### Computed minimum direct gap, density and volume per atom of crystals of two elements

Calculations with TPSS in VASP supplied the minimum direct gap, density and volume per atom shown here for 7 crystals of two elements. Mean atomic mass is not a calculated result but follows from the chemical formula.

| crystal | mean atomic mass (u) | minimum direct gap (eV) | density (g/cm³) | volume per atom (Å³) |
|---|---|---|---|---|
| HfS2 (Pca2_1) | 80.87 | 1.5 | 6.82 | 19.69 |
| BaO (rock salt) | 76.66 | 2.1 | 5.98 | 21.30 |
| BaO (P6_3/mmc) | 76.66 | 2.7 | 5.11 | 24.92 |
| SrSe (rock salt) | 83.30 | 2.9 | 4.45 | 31.11 |
| SrS (rock salt) | 59.84 | 3.1 | 3.58 | 27.73 |
| SrO (rock salt) | 51.81 | 3.5 | 4.95 | 17.39 |
| AlN (NiAs type) | 20.49 | 5.1 | 3.98 | 8.55 |

As a rule, though not always, the entries with a higher density show a smaller minimum direct gap. For SrO (density 4.95 g/cm³, minimum direct gap 3.5 eV) and SrSe (density 4.45 g/cm³, minimum direct gap 2.9 eV), the tendency fails: the higher density belongs to SrO, yet its minimum direct gap is larger. At 5.1 eV, the minimum direct gap of AlN is the largest listed. HfS2 sits at the other end with 1.5 eV. Along the series SrO 3.5 eV, SrS 3.1 eV, SrSe 2.9 eV, only one element changes, moving down its group, and the minimum direct gap falls at each step.